Table of crystals of space group P3m1 that contain sulfur with density and lattice parameter a

The following table holds density and lattice parameter a of 11 crystals of space group P3m1 that contain sulfur, as computed with SevenNet-l3i5+D3(BJ) in SevenNet 0.13.0. The column of mean atomic mass comes from the chemical formula alone.

| crystal | density (g/cm³) | mean atomic mass (u) | a (Å) |
|---|---|---|---|
| Al4TeSe2S | 3.40 | 53.2 | 3.76 |
| HfSn3Se6S2 | 5.96 | 89.4 | 3.76 |
| In4TeSeS2 | 5.14 | 91.2 | 4.02 |
| HfSnSeS3 | 5.71 | 78.7 | 3.67 |
| PtSnSe2S2 | 7.10 | 89.3 | 3.71 |
| W2Mo2SeS7 | 6.74 | 71.9 | 3.17 |
| Mg2Zn2SeS3 | 3.39 | 44.3 | 3.95 |
| W4SeS7 | 8.11 | 86.6 | 3.17 |
| CdHgS2 | 6.09 | 94.3 | 4.18 |
| HfSnSe2S2 | 6.10 | 86.5 | 3.70 |
| W3MoSe5S3 | 8.29 | 94.9 | 3.24 |

The table shows the density mostly running against the lattice parameter a: larger lattice parameter a, lower density. Compare CdHgS2 with Al4TeSe2S: the lattice parameter a of CdHgS2 is larger (4.18 Å against 3.76 Å), and still its density is higher, at 6.09 g/cm³ against 3.40 g/cm³. One more counterexample comes from PtSnSe2S2 and HfSnSeS3. For lattice parameter a, we get 3.71 Å for PtSnSe2S2 and 3.67 Å for HfSnSeS3. For density, we get 7.10 g/cm³ for PtSnSe2S2 and 5.71 g/cm³ for HfSnSeS3. So PtSnSe2S2 has the larger lattice parameter a but the higher density. For the 3 entries that contain tungsten, the mean lattice parameter a comes to 3.19 Å. The other entries give 3.84 Å.